Calculations with PBE in SIESTA gave volume per atom, Fermi velocity and formation energy for 8 crystals that contain silver. The table collects the results.

| crystal | structure | volume per atom (Å³) | mean Fermi velocity (×10⁵ m/s) | formation energy (eV/atom) |
|---|---|---|---|---|
| CuAgPtIr | P3m1 | 15.1 | 2.894 | 0.16 |
| Cu2AgIr | P3m1 | 14.2 | 4.866 | 0.19 |
| AlCuAgPt | F-43m | 15.1 | 10.712 | −0.32 |
| AlNiAg | R3m | 14.7 | 5.048 | −0.08 |
| YVCoAg | Amm2 | 19.3 | 1.945 | 0.24 |
| CoAg3 | R-3m | 16.4 | 4.273 | 0.27 |
| LaCuAg | P-6m2 | 23.1 | 4.903 | −0.19 |
| Ag3Pt | P2/m | 17.4 | 8.517 | 0.03 |

Crystals with a higher Fermi velocity mostly have a lower formation energy. The rule has exceptions. One exception is Ag3Pt. Its Fermi velocity of 8.517 ×10⁵ m/s exceeds the 4.903 ×10⁵ m/s of LaCuAg. Its formation energy, 0.03 eV/atom, is nevertheless higher than the −0.19 eV/atom of LaCuAg.